Below are calculated values of work function, band gap and mean nearest-neighbour distance for 6 films that contain oxygen. The calculations used r2SCAN in the unnamed plane-wave code.

```
crystal       crystal structure                    film  work function (eV)  band gap (eV)  mean nearest-neighbour distance (Å)
MgZnO2(100)                Cmmm                   3.9 Å                 5.7           0.00                                 1.91
Mo2O3(10-11)                  –  10 Å, O at the surface                 4.0           0.00                                 1.99
Sr2AlO4(100)             I4/mmm                   9.4 Å                 5.0           0.00                                 2.07
HfNbO4(010)                Pmmn                   3.6 Å                 3.3           0.00                                 1.97
IrO2(001)                  Pa-3                   7.3 Å                 5.5           0.00                                 1.94
CuO(101)               P4_2/mmc                   5.1 Å                 5.6           0.00                                 1.84
```

The largest mean nearest-neighbour distance here is 2.07 Å, for Sr2AlO4(100). The smallest is 1.84 Å, for CuO(101). Where the mean nearest-neighbour distance is larger, the work function is mostly smaller. Sr2AlO4(100) has a larger mean nearest-neighbour distance than HfNbO4(010), at 2.07 Å against 1.97 Å. Yet its work function is larger, at 5.0 eV against 3.3 eV.